**Crystals that contain selenium: density of states near the Fermi level and Fermi velocity**

The density of states near the Fermi level and Fermi velocity of 10 crystals that contain selenium were calculated with PBEsol, using Quantum ESPRESSO 7.5, and are collected in the table. Structural relaxation had been carried out beforehand with PBE. Unlike the other columns, the mean atomic mass comes directly from the formula.

```
crystal  structure  DOS within 0.2 eV of the Fermi level (states/eV per atom)  mean atomic mass (u)  mean Fermi velocity (×10⁵ m/s)
RbTiSeO       Pmm2                                                      0.493                    57                           1.812
CrSe     NiAs type                                                      0.582                    65                           3.432
NaInSe      P4/mmm                                                      0.338                    72                           6.430
Hg2TeSe       R-3m                                                      0.602                   152                           6.333
ZnPtSe2      P-3m1                                                      0.511                   105                           5.158
NiPtSe2      P-3m1                                                      0.671                   103                           4.116
Hg2SeS        R-3m                                                      0.523                   128                           5.201
TaPbSe2      P-6m2                                                      0.443                   137                           4.936
CsTiSeO       Pmm2                                                      0.488                    69                           1.893
TiSe     NiAs type                                                      0.622                    63                           2.404
```

The density of states near the Fermi level ranges from 0.338 states/eV per atom for NaInSe to 0.671 states/eV per atom for NiPtSe2. Across this table, the density of states near the Fermi level gives no clear guide to the Fermi velocity.